All values below are calculated results, not measurements: band gap and ionisation energy of 8 films that contain barium, obtained with PBE0@PBE using GPAW 26.7.0. Structures were not relaxed at this level but taken from a PBE relaxation.

| crystal | crystal structure | film | band gap (eV) | ionisation energy (eV) |
|---|---|---|---|---|
| BaGa2As2(010) | P2_1/c | 10.1 Å | 1.695 | 4.676 |
| BaMg2P2(11-20) | P-3m1 | 13.2 Å | 2.773 | 4.869 |
| BaLaGaO4(100) | I4mm | 6.0 Å | 3.238 | 5.392 |
| Ba4In2Te2S5(100) | P4/mbm | 4.2 Å | 3.243 | 5.534 |
| BaSeS(010) | Cc | 4.9 Å | 3.497 | 6.315 |
| BaHgO2(11-20) | R-3m | 8.4 Å | 4.383 | 5.877 |
| BaBrCl(100) | P4/nmm | 12.3 Å | 6.720 | 8.558 |
| BaCl2(111) | fluorite | 17.1 Å | 7.360 | 8.517 |

Sorting by ionisation energy roughly sorts by band gap as well, with a higher ionisation energy usually meaning a larger band gap. Compare BaSeS(010) with BaHgO2(11-20): ionisation energy 6.315 eV against 5.877 eV, so BaSeS(010) has the higher ionisation energy. Its band gap, 3.497 eV, is still smaller than the 4.383 eV of BaHgO2(11-20). Ionisation energy ranges from 4.676 eV for BaGa2As2(010) to 8.558 eV for BaBrCl(100).